## Calculated effective electron masses of crystals that contain oxygen

For 13 crystals that contain oxygen, we calculated the effective electron masses with GLLB-SC, using GPAW 26.7.0. The results are collected in the table below. The geometries used throughout were relaxed beforehand with PBEsol, a different method from the one used for the properties. The mean atomic mass is not produced by the calculations but is fixed by the formula.

| crystal | structure | electron mass (mₑ) | mean atomic mass (u) |
|---|---|---|---|
| In2O3 | R-3c | 0.227 | 55.53 |
| GeSnO4 | I4_1/a | 0.228 | 42.56 |
| SnO2 | Pbcn | 0.239 | 50.24 |
| Ga2O3 | R-3c | 0.272 | 37.49 |
| CsAlO2 | Fd-3m | 0.377 | 47.97 |
| ScAlGa2O6 | R3 | 0.424 | 30.74 |
| Si2GeO6 | C222 | 0.609 | 24.98 |
| ZnCdC2O6 | R-3 | 0.670 | 29.78 |
| HfSiO4 | F-43m | 0.686 | 45.10 |
| ZrSi2GeO8 | C2 | 0.783 | 29.00 |
| K2HgO2 | I4/mmm | 1.149 | 62.16 |
| CsO | P6_3/mmc | 1.591 | 74.45 |
| HfTiO4 | Pmc2_1 | 1.864 | 48.39 |

Of all the entries, HfTiO4 reaches the largest effective electron mass (1.864 mₑ), while In2O3 has the smallest effective electron mass (0.227 mₑ). Comparing the effective electron mass with the mean atomic mass, no clear trend emerges across these crystals.